## A survey of formation energy, volume per atom and Young's modulus in crystals that contain germanium

Here we compare 9 crystals that contain germanium in terms of their formation energy, volume per atom and Young's modulus. The values were computed with PET-OMat-S, using UPET 0.3.1.

```
crystal      structure  formation energy (eV/atom)  volume per atom (Å³)  Young's modulus (GPa)
SiGe4C              Cm                       0.360                  19.5                  86.31
Si6Ge7Pb2C        P3m1                       0.316                  22.7                  59.90
Si2GeSnC2           Cm                       0.313                  15.4                 188.69
Si4GeSn5           R3m                       0.198                  28.2                  63.18
NaCdAu2Ge2        Imm2                      -0.174                  21.2                  38.85
W2Si3Ge           Amm2                      -0.205                  14.1                 356.49
Ir4SiGe           R-3m                      -0.225                  15.7                  99.15
MgCo6Si3Ge3      P-6m2                      -0.349                  12.5                 226.52
Si3Ge2SnN8          Cm                      -0.349                   9.9                 429.05
```

There is a general tendency for the Young's modulus to be lower where the volume per atom is larger. A counterexample is provided by Si4GeSn5 and NaCdAu2Ge2. With a volume per atom of 28.2 Å³, Si4GeSn5 lies above NaCdAu2Ge2 at 21.2 Å³, but its Young's modulus, at 63.18 GPa, is higher than the 38.85 GPa found for NaCdAu2Ge2. The Young's modulus spans a range from 38.85 GPa for NaCdAu2Ge2 to 429.05 GPa for Si3Ge2SnN8.